A table of computed elastic constant C44, density, elastic constant C33 and shear modulus for crystals that contain silver

Using PBEsol in VASP, we computed the elastic constant C44, density, elastic constant C33 and shear modulus of 14 crystals that contain silver. The table summarizes these results. The results say nothing about whether all of these crystals can be made. Several may exist only on paper.

```
crystal	structure	C44 (GPa)	density (g/cm³)	C33 (GPa)	shear modulus (GPa)
Ag3Au	P4/mmm	50.6	12.95	157	34.80
AgRu3	P4/mmm	137.9	12.05	322	116.36
CdAg2S2	P-3m1	29.7	6.80	108	11.45
CdAg2Au	P-3m1	27.3	12.52	182	28.91
CuAgRhIr	P3m1	51.4	13.83	327	81.89
Co2AgW	P4/mmm	105.6	13.29	279	57.09
AgAu3O2	R-3m	5.6	11.75	90	10.17
Y2CoAgBi2	R3m	46.8	8.96	129	40.83
Ca3Ag3As2P	P-62m	46.5	5.72	128	43.82
NiAgRu2	P4/mmm	129.3	11.42	286	86.40
NaLiAg2Se2	P4mm	9.0	5.65	62	14.50
CdAg2SiS4	I-42m	23.0	4.66	85	18.18
Y2GaAg	P4/mmm	44.4	6.57	109	34.41
AgPt	NiAs type	34.7	16.10	294	63.82
```

Crystals with a higher shear modulus tend to have a higher elastic constant C44. The trend is not strict. AgPt and Ag3Au form an exception. AgPt leads in shear modulus, with 63.82 GPa against 34.80 GPa. Its elastic constant C44 is lower nonetheless, with 34.7 GPa against 50.6 GPa.